Below are 9 crystals of space group P4/mmm with their mean nearest-neighbour distance and density of states near the Fermi level. All values come from LAK calculations run in VASP.

| crystal | mean nearest-neighbour distance (Å) | DOS within 0.2 eV of the Fermi level (states/eV per atom) |
|---|---|---|
| CrSO6 | 1.67 | 0.3 |
| HfWO4 | 2.15 | 0.7 |
| TiNbCN | 2.21 | 0.4 |
| HfTiN2 | 2.21 | 0.4 |
| HfGeN2 | 2.28 | 0.3 |
| ZrTaC2 | 2.30 | 0.3 |
| GaNi5As | 2.41 | 0.2 |
| BaPd2P2 | 2.63 | 0.2 |
| LiAs | 2.84 | 0.2 |

The largest mean nearest-neighbour distance in the table belongs to LiAs (2.84 Å), the smallest to CrSO6 (1.67 Å). Sorting by mean nearest-neighbour distance roughly reverses the order by density of states near the Fermi level: a larger mean nearest-neighbour distance mostly goes with a lower density of states near the Fermi level. Compare TiNbCN and CrSO6: the mean nearest-neighbour distance of TiNbCN is larger (2.21 Å against 1.67 Å), while its density of states near the Fermi level of 0.4 states/eV per atom is higher than the 0.3 states/eV per atom of CrSO6.